## Computed minimum direct gap and effective electron mass of selected crystals that contain indium

For 6 crystals that contain indium, the minimum direct gap and effective electron mass given here were calculated with LDA, using Elk. The calculations start from structures that had already been relaxed at the PBE level.

| crystal | structure | minimum direct gap (eV) | electron mass (mₑ) |
|---|---|---|---|
| ScInN2 | R-3m | 2.30 | 0.690 |
| ScAlInN3 | P3m1 | 2.12 | 0.511 |
| YAlInN3 | P3m1 | 1.87 | 0.415 |
| YInN2 | P3m1 | 0.78 | 0.123 |
| ScInN2 | P4/mmm | 0.60 | 0.088 |
| Y2ScInN4 | Pmmm | 0.55 | 0.189 |

With 2.30 eV, ScInN2 (R-3m) shows the largest minimum direct gap of the set, while Y2ScInN4, with 0.55 eV, shows the smallest. In general, a larger minimum direct gap goes together with a larger effective electron mass in this set, although the relation is not strict. An exception is YInN2 compared with Y2ScInN4: its minimum direct gap is larger, 0.78 eV against 0.55 eV, yet its effective electron mass, 0.123 mₑ, is smaller than the 0.189 mₑ of Y2ScInN4.